# Point defects in crystals that contain germanium: calculated change in volume per atom and distance to the site's neighbours

The table lists the change in volume per atom and distance to the site's neighbours of 8 point defects in crystals that contain germanium, calculated with CHGNet 0.3.0 in the chgnet package.

| crystal | crystal structure | defect | change in volume (%) | mean distance to neighbours (Å) |
|---|---|---|---|---|
| Hf2GeO6 | C222 | 16.7% N | 1.784 | 2.01 |
| NbGeC2 | P3m1 | 25% Ta | -0.214 | 2.10 |
| Si5Ge3 | Cm | 8.33% Al | 0.253 | 2.51 |
| Si2Ge3Sn | P3m1 | Al-doped, cell of 48 atoms | -0.893 | 2.53 |
| BaTiGe | P4/nmm | 25% In, −1.6% biaxial strain in the (001) plane | 1.965 | 2.85 |
| Pt2Ge | P31m | Bi-doped, cell of 54 atoms | 2.797 | 2.99 |
| Nb3Ge | Pm-3n | 25% Bi | 3.600 | 3.02 |
| SrPtGe3 | I4mm | 11.1% Ca | -0.356 | 3.44 |

The change in volume per atom and the distance to the site's neighbours show no clear relation in this set. The change in volume per atom spans from -0.893 % for Al-doped Si2Ge3Sn to 3.600 % for Nb3Ge with 25% Bi.